The table below gives the maximum atomic spin moment, distance to the site's neighbours and change in volume per atom of 10 point defects in crystals that contain nickel. All values were calculated with PBEsol in the unnamed plane-wave code.

```
crystal     crystal structure                      defect  max. spin moment of an atom (μB)  mean distance to neighbours (Å)  change in volume (%)
HfCoNiSi2               I-4m2  Cu-doped, cell of 25 atoms                             0.000                           2.3149                 −0.19
CaNi4O8                  R-3m  Ag-doped, cell of 26 atoms                             1.129                           2.1155                  4.55
NiO                      R-3m  Ca-doped, cell of 28 atoms                             1.324                           2.2378                  2.98
NiMoO4                   P2/c   F-doped, cell of 24 atoms                             1.413                           2.0677                  1.03
Ti4NiRu5               P4/mmm                      10% Fe                             2.381                           2.7300                 −0.67
Fe8Co3Ni                Pm-3m  As-doped, cell of 24 atoms                             2.704                           2.3549                  0.54
Mn2Fe3Ni7                Fmmm                    4.76% Ag                             2.834                           2.5786                  2.08
Fe4Ni7Pt5               P-4m2                      20% Ag                             3.033                           2.5982                  0.66
Fe2Ni3Pt3                Pmm2                    8.33% Pd                             3.048                           2.6372                 −0.16
MnFeNi4Pd2                 Pm                      25% Pt                             3.549                           2.5973                  0.31
```

As a rule, the maximum atomic spin moment is larger where the distance to the site's neighbours is larger, though the rule is not strict. Compare Cu-doped HfCoNiSi2 with F-doped NiMoO4. The distance to the site's neighbours of Cu-doped HfCoNiSi2 is larger (2.3149 Å against 2.0677 Å), while its maximum atomic spin moment is smaller (0.000 μB against 1.413 μB), contrary to the tendency. If we separate the 5 crystals that contain iron from the rest, their mean maximum atomic spin moment is 3.034 μB, against 1.249 μB for the rest.